The table lists the defect formation energy and outward shift of the neighbours of 13 point defects in crystals that contain aluminium. All values were calculated with SevenNet-l3i5 in SevenNet 0.13.0.

```
crystal     crystal structure                                      defect  defect formation energy (eV)  mean outward shift of neighbours (Å)
Na2AlGaO4                  Pc         Al-on-Ga antisite, cell of 32 atoms                        -2.877                                -0.082
TiAlCo2                P4/mmm         Al-on-Ti antisite, cell of 32 atoms                        -0.617                                -0.007
Al2Cu                  I4/mcm         Cu-on-Al antisite, cell of 24 atoms                         0.589                                -0.026
Al10Ni3Rh2             P4/mmm         Ni-on-Rh antisite, cell of 30 atoms                         1.008                                -0.022
Al9Co7                  Pm-3m  Co vacancy (site 2 of 3), cell of 31 atoms                         1.052                                -0.014
VAlFe2                Heusler         Fe-on-Al antisite, cell of 32 atoms                         1.098                                -0.025
ScAl2             cubic Laves         Al-on-Sc antisite, cell of 24 atoms                         2.364                                -0.001
TaAlO4                   C2/m         Ta-on-Al antisite, cell of 36 atoms                         2.973                                 0.112
AlGa4As5                   Cm  As vacancy (site 3 of 5), cell of 29 atoms                         3.162                                -0.183
MgAlInO4                  R3m         In-on-Al antisite, cell of 28 atoms                         4.183                                 0.186
ScAl2GaO6                  R3   O vacancy (site 2 of 2), cell of 39 atoms                         5.961                                -0.007
Al4GaInN6                  Cm  Al vacancy (site 3 of 4), cell of 23 atoms                         9.238                                 0.192
AlInO3               P6_3/mmc                Al vacancy, cell of 29 atoms                        11.095                                 0.256
```

Where the defect formation energy is higher, the outward shift of the neighbours is usually larger as well. The As vacancy in AlGa4As5 runs against this tendency when compared with the Al-on-Ti antisite in TiAlCo2. Its defect formation energy is higher, with 3.162 eV as opposed to -0.617 eV. Its outward shift of the neighbours, however, is smaller, with -0.183 Å as opposed to -0.007 Å. Averaged over the 3 crystals that contain indium, the outward shift of the neighbours is 0.211 Å. For the rest of the table the mean is -0.025 Å. The outward shift of the neighbours ranges from -0.183 Å for the As vacancy in AlGa4As5 to 0.256 Å for the Al vacancy in AlInO3.

Only neutral defects are treated. The reference for the exchanged atoms is the pure elements.